The following table summarises work function and mean nearest-neighbour distance for 8 sheets that contain tantalum. The values were computed in GPAW at the PBE+D3(BJ) level.

| crystal | form | work function (eV) | mean nearest-neighbour distance (Å) |
|---|---|---|---|
| TaNbPdS6 | single layer | 5.604 | 2.41 |
| Ta2PdSe2S4 | 2 layers | 5.493 | 2.44 |
| TaSnSe4 | 3 layers | 5.288 | 2.61 |
| Hf3TaSe5S3 | single layer | 5.079 | 2.56 |
| Zr3TaSe8 | 2 layers | 5.078 | 2.64 |
| Ta2NiSe5 | single layer | 4.915 | 2.47 |
| HfTaTe2S2 | single layer | 4.617 | 2.60 |
| TaVTe4 | 2 layers | 4.497 | 2.72 |

A larger work function mostly goes with a smaller mean nearest-neighbour distance. An exception is seen for TaSnSe4 and Ta2NiSe5: TaSnSe4 has the larger work function of the two (5.288 eV against 4.915 eV), yet its mean nearest-neighbour distance is larger (2.61 Å against 2.47 Å).

For Zr3TaSe8, a larger work function is obtained than for HfTaTe2S2 (5.078 eV against 4.617 eV). Even so, the mean nearest-neighbour distance of Zr3TaSe8 (2.64 Å) is larger than that of HfTaTe2S2 (2.60 Å), so this pair runs counter to the tendency as well. For TaNbPdS6, a work function of 5.604 eV is obtained, the largest in the table. The smallest, 4.497 eV, is obtained for TaVTe4.